# Results for crystals that contain sulfur: band gap, effective hole mass and volume per atom

This table records the band gap, effective hole mass and volume per atom obtained for 16 crystals that contain sulfur. All values were calculated with PBEsol in VASP. PBEsol usually underestimates band gaps compared with measured ones.

| crystal | band gap (eV) | hole mass (mₑ) | volume per atom (Å³) |
|---|---|---|---|
| Zn2CdHgSe2S2 (Pm) | 0.35 | 0.1 | 23.673 |
| ZnCd6Te6S (Cm) | 0.58 | 0.1 | 31.738 |
| ZnHgS2 (Cm) | 0.46 | 0.2 | 22.189 |
| Mg3Hg3SeS5 (P31m) | 0.63 | 0.3 | 24.549 |
| Ge3PbS4 (Cm) | 0.46 | 0.3 | 21.115 |
| Mg3Ag2S4 (P-43m) | 1.09 | 0.3 | 21.763 |
| ZnGa2CdCu2S6 (P1) | 0.47 | 0.3 | 19.431 |
| MgZn3Se2S2 (Cmm2) | 1.73 | 0.4 | 21.614 |
| MgZn2CdS4 (I-42m) | 2.00 | 0.4 | 21.328 |
| Mg6Se5S (P-62m) | 2.49 | 0.4 | 19.810 |
| Mg3Cd3SeS5 (Cm) | 1.81 | 0.5 | 24.231 |
| OsSbS (P2_1/c) | 1.15 | 0.5 | 18.356 |
| CsInS2 (I-42d) | 1.91 | 1.0 | 31.412 |
| CaCS3 (R-3c) | 1.32 | 1.2 | 22.200 |
| ZrHfTeSeS2 (C2) | 1.17 | 1.3 | 31.747 |
| Hf2Se3S (C2) | 1.62 | 2.0 | 30.482 |

Crystals with a larger band gap mostly had a larger effective hole mass as well. MgZn2CdS4 was an exception when compared with ZrHfTeSeS2. Its band gap was larger, 2.00 eV against 1.17 eV, and yet its effective hole mass was smaller, 0.4 mₑ against 1.3 mₑ. Although OsSbS and ZrHfTeSeS2 were nearly matched in band gap (1.15 eV against 1.17 eV), the effective hole mass came out at 0.5 mₑ for OsSbS and 1.3 mₑ for ZrHfTeSeS2.